### Calculated band gap, formation energy and mean nearest-neighbour distance for crystals of space group Cm that contain selenium

This table holds calculated band gap, formation energy and mean nearest-neighbour distance for 10 crystals of space group Cm that contain selenium. The method was PBE, run in GPAW 26.7.0. Unlike the other values, the mean atomic mass is simply worked out from the formula.

| crystal | mean atomic mass (u) | band gap (eV) | formation energy (eV/atom) | mean nearest-neighbour distance (Å) |
|---|---|---|---|---|
| Pb2SeS | 131.4 | 0.402 | -0.50 | 2.88 |
| Pb2TeSe | 155.2 | 0.287 | -0.43 | 3.03 |
| Sn2Bi2Se5 | 116.7 | 0.000 | -0.37 | 2.83 |
| GeSnSb4Se8 | 93.6 | 0.186 | -0.22 | 2.66 |
| Li3PSe3S | 40.1 | 1.996 | -0.81 | 2.28 |
| GaCd2CuSe4 | 84.2 | 0.000 | -0.51 | 2.51 |
| In4Se2SBr | 91.1 | 0.000 | -0.39 | 2.79 |
| In4Se2SCl | 85.6 | 0.000 | -0.41 | 2.79 |
| Be6Te5Se | 64.3 | 2.012 | -0.43 | 2.37 |
| In4Se2SI | 97.0 | 0.000 | -0.34 | 2.78 |

Here mean atomic mass and mean nearest-neighbour distance mostly rise together. A higher mean atomic mass usually comes with a larger mean nearest-neighbour distance. GeSnSb4Se8 and In4Se2SCl break the pattern. With 93.6 u against 85.6 u, GeSnSb4Se8 has the higher mean atomic mass. Its mean nearest-neighbour distance of 2.66 Å is smaller than the 2.79 Å of In4Se2SCl. Pb2TeSe has the largest mean nearest-neighbour distance in the table, at 3.03 Å. Li3PSe3S has the smallest mean nearest-neighbour distance, at 2.28 Å.